Using r2SCAN as implemented in GPAW, the electron affinity, minimum direct gap and ionisation energy were computed for 13 single layers. The table summarizes these values. All structures had first been relaxed using PBEsol, and these calculations start from the relaxed geometries.

```
crystal,electron affinity (eV),minimum direct gap (eV),ionisation energy (eV)
Na2SnH6O6,1.6,4.75,6.34
AlGaP2S6,3.6,1.71,5.26
ZrHf2Se6,5.0,0.87,5.79
SrBi2Te4,4.3,1.79,5.81
KBiCl4,4.6,3.27,7.66
CdI2,3.6,3.18,6.61
P,4.2,0.89,5.08
CaI2,2.7,4.95,7.00
MgCdCl4,3.3,5.03,8.27
SnSe,3.3,1.00,4.27
Hf2PtSnS8,5.3,1.63,6.57
SnS,3.0,1.66,4.61
Hf2TeSeS2,4.8,0.58,4.97
```

The largest minimum direct gap in the table belongs to MgCdCl4 (5.03 eV), while Hf2TeSeS2 has the smallest (0.58 eV). A higher ionisation energy usually goes together with a larger minimum direct gap in this table. A case that does not fit is that of ZrHf2Se6 and SnS. The ionisation energy is 5.79 eV for ZrHf2Se6 and 4.61 eV for SnS, and the minimum direct gap is 0.87 eV and 1.66 eV, so the crystal with the higher ionisation energy here has the smaller minimum direct gap.